**Calculated values of bulk modulus, formation energy and elastic constant C44 for crystals of space group R-3m**

The table reports bulk modulus, formation energy and elastic constant C44 for 9 crystals of space group R-3m. These values were not measured but calculated, with SevenNet-0 in SevenNet.

\begin{tabular}{lrrr}
\hline
crystal & bulk modulus (GPa) & formation energy (eV/atom) & C44 (GPa) \\
\hline
InAg3O2 & 55 & -0.25 & 3 \\
Al4Cd & 62 & 0.05 & 7 \\
YAgF4 & 65 & -3.02 & 12 \\
LiY3Zn2Pd2 & 58 & -0.42 & 19 \\
EuPbTe2 & 33 & -1.06 & 28 \\
Nb2Co3Mo & 219 & -0.15 & 49 \\
Y3InN4 & 140 & -1.23 & 54 \\
ScAlN2 & 272 & -1.54 & 115 \\
Ti4NbN5 & 277 & -1.63 & 180 \\
\hline
\end{tabular}

Crystals with a higher elastic constant C44 tend to have a higher bulk modulus as well. One deviation is seen for EuPbTe2 compared with Al4Cd: the elastic constant C44 is higher for EuPbTe2 (28 GPa) than for Al4Cd (7 GPa), whereas the bulk modulus of EuPbTe2 (33 GPa) is lower than that of Al4Cd (62 GPa).

When the table is divided into the 3 crystals that contain nitrogen and the others, mean elastic constants C44 of 116 GPa and 20 GPa are found, respectively. Values of the elastic constant C44 range from 3 GPa for InAg3O2 to 180 GPa for Ti4NbN5.